# Table of density of states near the Fermi level, degree of spin polarisation near the Fermi level and maximum atomic spin moment for crystals that contain nickel

For 11 crystals that contain nickel, the density of states near the Fermi level, degree of spin polarisation near the Fermi level and maximum atomic spin moment were calculated with optB88-vdW using VASP, and the results are given below. The geometries are those obtained from an earlier relaxation with PBEsol. These calculations give no indication of whether every crystal listed can be made. Some of the crystals exist only on paper.

<table>
<tr><th>crystal</th><th>structure</th><th>DOS within 0.2 eV of the Fermi level (states/eV per atom)</th><th>degree of spin polarisation (%)</th><th>max. spin moment of an atom (μB)</th></tr>
<tr><td>CoNi2Cu</td><td>P2/m</td><td>1.30</td><td>71.42</td><td>1.585</td></tr>
<tr><td>Co2Ni3Pt3</td><td>P4mm</td><td>1.45</td><td>63.29</td><td>1.778</td></tr>
<tr><td>Fe2Ni3Pt3</td><td>P4mm</td><td>0.97</td><td>55.83</td><td>2.964</td></tr>
<tr><td>Ni3Pd2Pt3</td><td>P4mm</td><td>1.55</td><td>42.46</td><td>0.708</td></tr>
<tr><td>MnFe2CoNi4</td><td>Pmmm</td><td>0.91</td><td>38.74</td><td>3.093</td></tr>
<tr><td>Mn2ZnNi4Si</td><td>R-3m</td><td>0.63</td><td>23.42</td><td>3.211</td></tr>
<tr><td>NiPd</td><td>C2/m</td><td>1.52</td><td>70.40</td><td>0.755</td></tr>
<tr><td>Fe2CoNi4Pd</td><td>Pmmm</td><td>0.68</td><td>52.62</td><td>2.806</td></tr>
<tr><td>Mn3Co3Ni2N2</td><td>P4mm</td><td>1.18</td><td>29.47</td><td>2.491</td></tr>
<tr><td>MnNi2Ge</td><td>Heusler</td><td>0.69</td><td>26.48</td><td>3.260</td></tr>
<tr><td>CoNi6Cu</td><td>P4/mmm</td><td>1.18</td><td>71.33</td><td>1.667</td></tr>
</table>

At the upper end of the range of density of states near the Fermi level lies Ni3Pd2Pt3 with 1.55 states/eV per atom. At the lower end lies Mn2ZnNi4Si with 0.63 states/eV per atom. Crystals with a larger maximum atomic spin moment tend to have a lower density of states near the Fermi level. One deviation is found for MnFe2CoNi4 and Fe2CoNi4Pd. The maximum atomic spin moment is 3.093 μB for MnFe2CoNi4 and 2.806 μB for Fe2CoNi4Pd, while the density of states near the Fermi level is 0.91 states/eV per atom and 0.68 states/eV per atom, so the density of states near the Fermi level of MnFe2CoNi4 is higher despite its larger maximum atomic spin moment. When the table is divided into the 4 crystals that contain manganese and the rest, mean values of the density of states near the Fermi level of 0.85 states/eV per atom and 1.24 states/eV per atom are found.